The following table contains calculated values of the volume per atom, Drude plasma energy and product of resistivity and mean free path for 10 crystals of two elements. The calculations were carried out in VASP with PBEsol.

```
crystal	volume per atom (Å³)	Drude plasma energy (eV)	resistivity × mean free path (×10⁻¹⁶ Ω m²)
ReW (CsCl type)	15.18	8.590	4.9
W3Mo2 (I4/mmm)	15.57	7.803	7.3
AgSb (P3m1)	21.78	7.194	10.9
CoW2 (fluorite)	15.45	6.789	5.7
RuMo (P-3m1)	14.42	6.632	6.4
Al2Mo (Fmmm)	15.33	6.581	7.8
Mo2C (Pnnm)	12.20	6.083	7.6
Na2Li (I4/mcm)	31.64	5.515	14.2
Zr2Zn (I4/mmm)	19.71	4.463	9.5
VSb2 (I4/mcm)	19.51	3.222	15.0
```

In this set, the volume per atom is largest for Na2Li and smallest for Mo2C, with values of 31.64 Å³ and 12.20 Å³. A larger volume per atom tends to go with a larger product of resistivity and mean free path in this table. An exception is found in CoW2 and Mo2C: CoW2 has the larger volume per atom of the two (15.45 Å³ against 12.20 Å³), yet its product of resistivity and mean free path is smaller than that of Mo2C (5.7 ×10⁻¹⁶ Ω m² against 7.6 ×10⁻¹⁶ Ω m²). The 4 crystals that contain molybdenum have a mean volume per atom of 14.38 Å³, the others one of 20.55 Å³.